Calculated electron affinity, minimum direct gap and ionisation energy for 9 films with (100) faces are tabulated here. Method: HSE06, program: unnamed code.

```
crystal           crystal structure    film  electron affinity (eV)  minimum direct gap (eV)  ionisation energy (eV)
SrB2C2(100)                  I4/mcm  10.8 Å                    3.01                     2.16                    4.81
Sn2Te5(100)                    C2/m   5.8 Å                    3.41                     1.57                    4.98
SrS3(100)                      Aea2  16.9 Å                    2.86                     2.17                    5.03
Zn2GeSnAs4(100)                 I-4   8.6 Å                    4.65                     0.94                    5.26
ZnP2(100)                    Pna2_1  13.8 Å                    3.20                     2.40                    5.37
Zn4BeTe2Se3(100)               Imm2   6.1 Å                    3.56                     2.53                    5.79
CdHgS2(100)                  Pna2_1  10.8 Å                    4.46                     1.81                    6.28
TeO2(100)                  P4_12_12  12.1 Å                    2.30                     4.14                    6.43
SrAlGaSe4(100)               P4/nbm  15.3 Å                    3.70                     3.08                    6.70
```

Of all entries, SrAlGaSe4(100) has the highest ionisation energy at 6.70 eV, while SrB2C2(100) has the lowest at 4.81 eV. Where the minimum direct gap is larger, the ionisation energy is higher in most cases. SrB2C2(100) and Zn2GeSnAs4(100) run against this: SrB2C2(100) has the larger minimum direct gap (2.16 eV against 0.94 eV), yet its ionisation energy is lower, 4.81 eV against 5.26 eV. CdHgS2(100) and SrS3(100) give one more exception. Although the minimum direct gap of SrS3(100) is larger (2.17 eV compared with 1.81 eV), the ionisation energy of SrS3(100) is lower: 5.03 eV compared with 6.28 eV for CdHgS2(100).